This table holds 13 crystals that contain platinum. Each row gives the minimum optical phonon frequency, longitudinal speed of sound, transverse speed of sound and c-axis Drude plasma energy, calculated with PBEsol in the unnamed code.

| crystal | structure | min. optical phonon at Γ (cm⁻¹) | longitudinal speed of sound (km/s) | transverse speed of sound (km/s) | c-axis Drude plasma energy (eV) |
|---|---|---|---|---|---|
| PtSnO2 | R-3m | 87.91 | 4.021 | 1.552 | 2.484 |
| Pt5Mo | P-62m | 77.76 | 4.494 | 1.972 | 3.008 |
| Cu2PtRh | I-4m2 | 140.30 | 4.828 | 2.266 | 3.459 |
| Al3NiPtRu | P4mm | 96.20 | 5.863 | 3.122 | 3.495 |
| AlCu2Pt | P-3m1 | 74.82 | 4.936 | 2.520 | 4.394 |
| Cu2PtRh | P4mm | 114.40 | 4.918 | 2.462 | 4.572 |
| LiPt5 | P6/mmm | -74.96 | 4.292 | 2.222 | 5.091 |
| Ta2PtW | P4/mmm | 47.07 | 4.498 | 2.145 | 5.188 |
| NbAlPtRu | P4mm | 101.26 | 5.430 | 2.759 | 5.218 |
| TiPtRuSi2 | I-4m2 | 85.46 | 5.741 | 2.804 | 5.311 |
| PtRu5 | R32 | 140.07 | 6.408 | 3.595 | 6.640 |
| PtRhRu2 | P4mm | 115.72 | 6.085 | 3.467 | 6.929 |
| PtWMo2 | P4/mmm | 126.90 | 5.509 | 2.894 | 7.956 |

The longitudinal speed of sound and the transverse speed of sound tend to rise together. A higher longitudinal speed of sound usually goes with a higher transverse speed of sound. LiPt5 has a longitudinal speed of sound of 4.292 km/s and a transverse speed of sound of 2.222 km/s. Pt5Mo has a higher longitudinal speed of sound, 4.494 km/s. Its transverse speed of sound, 1.972 km/s, is nonetheless lower. This pair goes against the trend. Group the crystals. Those that contain ruthenium (5 of them) average 3.149 km/s in transverse speed of sound. The remaining ones average 2.254 km/s. Look for negative values in the phonon frequencies. Each one stands for an imaginary frequency, and any imaginary frequency tells us the structure is unstable in this form. Calculations like these leave open whether each crystal can actually be made. A few may exist only on paper.